**Table: mean nearest-neighbour distance, density and effective electron mass of crystals of space group P2/m that contain oxygen**

For 11 crystals of space group P2/m that contain oxygen, the mean nearest-neighbour distance, density and effective electron mass were calculated with r2SCAN using VASP 6.6.1. The results are tabulated below.

<table>
<tr><th>crystal</th><th>mean nearest-neighbour distance (Å)</th><th>density (g/cm³)</th><th>electron mass (mₑ)</th></tr>
<tr><td>HfZn4SnO8</td><td>1.960</td><td>6.999</td><td>0.28</td></tr>
<tr><td>HfGe4SnO8</td><td>1.989</td><td>5.884</td><td>0.61</td></tr>
<tr><td>Y4AsClO4</td><td>2.379</td><td>5.116</td><td>0.70</td></tr>
<tr><td>ZrHf2GeO8</td><td>1.999</td><td>7.632</td><td>0.57</td></tr>
<tr><td>ZrHf2TiO8</td><td>2.033</td><td>7.182</td><td>1.64</td></tr>
<tr><td>HfGe3O8</td><td>1.909</td><td>7.184</td><td>0.31</td></tr>
<tr><td>Ge3SnO8</td><td>1.905</td><td>6.417</td><td>0.24</td></tr>
<tr><td>BaSrZrHfO6</td><td>2.216</td><td>6.859</td><td>0.54</td></tr>
<tr><td>SiGe3O8</td><td>1.835</td><td>5.782</td><td>0.31</td></tr>
<tr><td>Y4S3O3</td><td>2.411</td><td>4.438</td><td>0.49</td></tr>
<tr><td>Mg4HfSnO8</td><td>2.028</td><td>5.564</td><td>0.43</td></tr>
</table>

Of the crystals in the table, ZrHf2TiO8 had the largest effective electron mass (1.64 mₑ) and Ge3SnO8 the smallest effective electron mass (0.24 mₑ). Crystals with a larger mean nearest-neighbour distance mostly had a larger effective electron mass as well.

One case ran the other way: Y4S3O3, with the larger mean nearest-neighbour distance (2.411 Å against 1.989 Å for HfGe4SnO8), had an effective electron mass of 0.49 mₑ, smaller than the 0.61 mₑ of HfGe4SnO8. Mean effective electron mass: 0.92 mₑ for the 3 crystals that contain zirconium, 0.42 mₑ for the others. The mean nearest-neighbour distance of ZrHf2TiO8 (2.033 Å) was close to that of Mg4HfSnO8 (2.028 Å). Their effective electron mass still differed clearly, at 1.64 mₑ against 0.43 mₑ.